### Surface energy and mean nearest-neighbour distance of films with (110) faces

The surface energy and mean nearest-neighbour distance of 12 films with (110) faces are listed in the table below. All values were calculated at the PET-OMat-S level with UPET 0.3.1.

| crystal | crystal structure | film | surface energy (J/m²) | mean nearest-neighbour distance (Å) |
|---|---|---|---|---|
| SiO2(110) | rutile | 5.9 Å | 0.811 | 1.709 |
| FeN(110) | zinc blende | 7.5 Å | 1.365 | 1.776 |
| Ti2SnBrN3(110) | P4/mmm | 8.6 Å | -0.314 | 2.118 |
| ZrN(110) | rock salt | 9.6 Å | 2.252 | 2.210 |
| GaAlP2(110) | I-42d | 3.9 Å | 0.648 | 2.308 |
| ZrTiS2(110) | P4mm | 4.9 Å | 0.446 | 2.475 |
| FeRu2Si(110) | Heusler | 6.3 Å | 2.146 | 2.503 |
| LaIrP(110) | I4_1md | 8.7 Å | 1.006 | 2.539 |
| WMoSi4(110) | P4/mmm | 6.8 Å | 2.044 | 2.563 |
| AlRu(110) | CsCl type | 8.4 Å | 2.105 | 2.582 |
| GaInPt(110) | half-Heusler | 6.6 Å | 0.700 | 2.656 |
| YInAg(110) | I4mm | 4.9 Å | 0.655 | 2.979 |

Of all entries, ZrN(110) shows the highest surface energy (2.252 J/m²) and Ti2SnBrN3(110) the lowest (-0.314 J/m²). The surface energy does not vary in any systematic way with the mean nearest-neighbour distance for these crystals. The mean nearest-neighbour distance of LaIrP(110) and AlRu(110) is almost the same (2.539 Å and 2.582 Å), but their surface energy differs clearly (1.006 J/m² and 2.105 J/m²).